Computed density of states near the Fermi level, distance to the site's neighbours and change in volume per atom for a set of point defects in crystals that contain magnesium

The table below lists the density of states near the Fermi level, distance to the site's neighbours and change in volume per atom of 7 point defects in crystals that contain magnesium, all calculated with PBE in VASP 6.6.1.

| crystal | crystal structure | defect | DOS within 0.4 eV of the Fermi level (states/eV per atom) | mean distance to neighbours (Å) | change in volume (%) |
|---|---|---|---|---|---|
| Ca2Mg3Si | R-3m | Sb-doped, cell of 24 atoms | 0.6 | 3.1492 | 2.1 |
| MgAgSb | P4/nmm | Si-doped, cell of 24 atoms | 0.3 | 2.8693 | -2.0 |
| Mg2Pb | antifluorite | 12.5% Al | 0.2 | 2.8666 | -1.6 |
| MgGa2P2 | P6_3/mmc | 25% Y | 0.2 | 2.8510 | 2.2 |
| Mg2Pt | antifluorite | Sn-doped, cell of 24 atoms | 0.4 | 2.7047 | 0.9 |
| Mg2ZnCu3 | R-3m | Li-doped, cell of 24 atoms | 0.4 | 2.4939 | -0.2 |
| MgZrCu2C2 | P4/mmm | 25% N | 0.4 | 1.9190 | -1.5 |

As far as this table goes, change in volume per atom and density of states near the Fermi level appear unrelated. Si-doped MgAgSb has the smallest change in volume per atom in the set, -2.0 %, while that of MgGa2P2 with 25% Y is the largest, at 2.2 %.